Table of band gaps for crystals that contain carbon

Calculations with HSEsol in VASP were carried out for 12 crystals that contain carbon, and the resulting band gaps are collected below. Structures relaxed previously with PBEsol were used for these calculations. The column of mean atomic mass is derived from the chemical formula alone.

| crystal | structure | mean atomic mass (u) | band gap (eV) |
|---|---|---|---|
| Sc5C3N | P6_3mc | 30.54 | 0.4 |
| Sb6C5O5 | Cm | 54.41 | 0.6 |
| HfC | zinc blende | 95.25 | 0.9 |
| VInC2 | R3m | 47.45 | 1.2 |
| TiSi2C3 | I-4m2 | 23.34 | 1.6 |
| HfSiC2 | P6_3mc | 57.65 | 1.7 |
| Rb2PtC2 | P-3m1 | 78.01 | 1.7 |
| SiC | R3m | 20.05 | 2.8 |
| SiC | wurtzite | 20.05 | 3.1 |
| Si3GeC4 | Cm | 25.62 | 3.1 |
| CO2 | P3_121 | 14.67 | 8.3 |
| CO2 | P6_222 | 14.67 | 8.4 |

Values of the band gap range from 0.4 eV for Sc5C3N to 8.4 eV for CO2 (P6_222). Crystals with a larger band gap tend to have a lower mean atomic mass, though not without exceptions. One departure from this is found for Rb2PtC2 compared with Sc5C3N. The band gap is larger for Rb2PtC2 (1.7 eV against 0.4 eV), but the mean atomic mass is higher (78.01 u against 30.54 u).